Here are 9 crystals that contain zinc with their formation energy, mean nearest-neighbour distance and band gap. The values come from PBE+D3(BJ) calculations run in VASP 6.6.1.

```
crystal         structure  formation energy (eV/atom)  mean nearest-neighbour distance (Å)  band gap (eV)
MgZn2HgTe4          P-4m2                      -0.396                                2.689            0.8
ZnS             NiAs type                      -0.592                                2.528            0.4
Zn2Ge2Te3Se3           Cm                      -0.118                                2.519            0.0
Cs2Zn3N2O          P6/mmm                       0.053                                2.441            0.0
ZnCoAsCl               Cm                       0.033                                2.348            0.0
ZnGa2S4             P-42m                      -0.820                                2.303            2.1
MgZnBiSbN4          I-4m2                       0.213                                2.274            0.0
ZnO           zinc blende                      -1.441                                1.990            0.6
ZnBe3O4             I-42m                      -2.373                                1.697            4.4
```

There is a rough inverse trend. A larger band gap usually comes with a lower formation energy. This does not hold for MgZn2HgTe4 and ZnS, though: the band gap of MgZn2HgTe4 is larger (0.8 eV compared with 0.4 eV), yet its formation energy is higher than that of ZnS (-0.396 eV/atom compared with -0.592 eV/atom).